### Computed band gaps of crystals that contain germanium

Here we have 9 crystals that contain germanium. Their band gaps were computed with optB88-vdW, using VASP. The geometries come from an earlier relaxation with rVV10. The mean atomic mass column is not a result of the calculations but follows from the formula.

<table>
<tr><th>crystal</th><th>structure</th><th>mean atomic mass (u)</th><th>band gap (eV)</th></tr>
<tr><td>GePbSe2</td><td>P2_1/m</td><td>109.44</td><td>0.41</td></tr>
<tr><td>GeTe</td><td>rock salt</td><td>100.11</td><td>0.56</td></tr>
<tr><td>GeSnF4</td><td>P2_1</td><td>44.56</td><td>3.83</td></tr>
<tr><td>GeTe</td><td>R-3m</td><td>100.11</td><td>0.00</td></tr>
<tr><td>GeSnTe2</td><td>Pmn2_1</td><td>111.63</td><td>0.24</td></tr>
<tr><td>GaGeSnSbTe5</td><td>P3m1</td><td>113.42</td><td>0.00</td></tr>
<tr><td>GePbF4</td><td>P2_1</td><td>59.30</td><td>3.83</td></tr>
<tr><td>VGe2SbTe5</td><td>P3m1</td><td>106.22</td><td>0.00</td></tr>
<tr><td>Lu2Ge2O5</td><td>P-3m1</td><td>63.91</td><td>0.89</td></tr>
</table>

Taking the 5 crystals that contain tellurium on their own gives a mean band gap of 0.16 eV, against 2.24 eV for the others. As a rule, crystals with a higher mean atomic mass here have a smaller band gap, though not every pair follows it. The tendency does not hold for GePbSe2 compared with GeTe (R-3m). Although the mean atomic mass of GePbSe2 is higher, at 109.44 u against 100.11 u, its band gap of 0.41 eV is larger than the 0.00 eV of GeTe (R-3m).